Calculated maximum gap near the Fermi level, change in volume per atom and distance to the site's neighbours for tin-doped crystals

The following values of maximum gap near the Fermi level, change in volume per atom and distance to the site's neighbours were obtained by calculation for 8 tin-doped crystals. All calculations used r2SCAN as implemented in the unnamed code.

| crystal | crystal structure | defect | max. gap near the Fermi level (eV) | change in volume (%) | mean distance to neighbours (Å) |
|---|---|---|---|---|---|
| Sr3As2O8 | R-3m | Sn-doped, cell of 26 atoms | 3.6 | 3.0 | 1.93 |
| CaGe2O5 | Pbam | Sn-doped, cell of 32 atoms | 3.6 | 2.8 | 2.04 |
| In2O3 | Ia-3 | Sn-doped, cell of 40 atoms | 1.5 | 0.6 | 2.10 |
| GaInN2 | Cm | Sn-doped, cell of 36 atoms | 0.6 | 2.3 | 2.10 |
| ZnO | wurtzite | Sn-doped, cell of 36 atoms | 1.1 | 2.7 | 2.18 |
| PbTiO3 | P2_1/m | Sn-doped, cell of 30 atoms | 2.7 | -1.2 | 2.38 |
| AlGa2In2P5 | Cm | Sn-doped, cell of 30 atoms | 1.5 | 0.5 | 2.58 |
| Al5SbAs3P | R3m | Sn-doped, cell of 40 atoms | 0.7 | 1.3 | 2.59 |

In general, the distance to the site's neighbours is smaller where the change in volume per atom is larger. Compared with Sn-doped PbTiO3, Sn-doped Al5SbAs3P has a larger change in volume per atom, 1.3 % against -1.2 %. Its distance to the site's neighbours, however, is larger: 2.59 Å against 2.38 Å. The distance to the site's neighbours ranges from 1.93 Å for Sn-doped Sr3As2O8 to 2.59 Å for Sn-doped Al5SbAs3P. A mean distance to the site's neighbours of 2.13 Å is found for the 5 crystals that contain oxygen, and one of 2.42 Å for the others.